## Calculated minimum optical phonon frequency, volume per atom and formation energy of crystals that contain antimony

Calculations with MACE-MPA-0 in MACE provided the minimum optical phonon frequency, volume per atom and formation energy for the 8 crystals that contain antimony in the following table.

<table>
<tr><th>crystal</th><th>structure</th><th>min. optical phonon at Γ (cm⁻¹)</th><th>volume per atom (Å³)</th><th>formation energy (eV/atom)</th></tr>
<tr><td>Ca2GaSbO6</td><td>P4/mmm</td><td>−40.04</td><td>12.352</td><td>−2.280</td></tr>
<tr><td>CaZn2SbAs</td><td>P3m1</td><td>54.44</td><td>23.875</td><td>−0.540</td></tr>
<tr><td>Al2SbP</td><td>R3m</td><td>75.76</td><td>24.720</td><td>−0.321</td></tr>
<tr><td>Al3InSb2P2</td><td>Pm</td><td>48.54</td><td>25.959</td><td>−0.282</td></tr>
<tr><td>AgSbS2</td><td>R3m</td><td>36.99</td><td>26.551</td><td>−0.097</td></tr>
<tr><td>CrAlCoSb</td><td>P2_1</td><td>76.32</td><td>14.825</td><td>0.030</td></tr>
<tr><td>In2Ag4SnSb</td><td>Pmm2</td><td>15.78</td><td>22.481</td><td>0.038</td></tr>
<tr><td>Cu6PbSb</td><td>P4/mmm</td><td>38.74</td><td>15.099</td><td>0.167</td></tr>
</table>

No clear connection between formation energy and minimum optical phonon frequency appears in these data.

Where a frequency below is negative, it denotes an imaginary mode, which indicates that the structure is unstable as given.